# Fermi velocity, volume per atom and lattice parameter c of crystals of the WC type that contain nickel from calculation

For 6 crystals of the WC type that contain nickel, the table reports Fermi velocity, volume per atom and lattice parameter c. All entries come from PBEsol calculations run in GPAW 26.7.0.

| crystal | mean Fermi velocity (×10⁵ m/s) | volume per atom (Å³) | c (Å) |
|---|---|---|---|
| NiAg | 3.0 | 13.6 | 4.365 |
| NiMo | 4.4 | 13.0 | 4.244 |
| AlNi | 6.2 | 12.2 | 3.786 |
| TiNi | 2.2 | 13.1 | 4.042 |
| NiPd | 2.2 | 12.8 | 4.179 |
| NbNi | 4.0 | 14.1 | 4.264 |

NbNi has the largest volume per atom in the table, at 14.1 Å³, and AlNi the smallest, at 12.2 Å³. Crystals with a larger volume per atom mostly have a larger lattice parameter c as well, though not without exceptions. TiNi and NiMo run against this tendency: TiNi has the larger volume per atom of the two (13.1 Å³ against 13.0 Å³), yet its lattice parameter c is smaller (4.042 Å against 4.244 Å).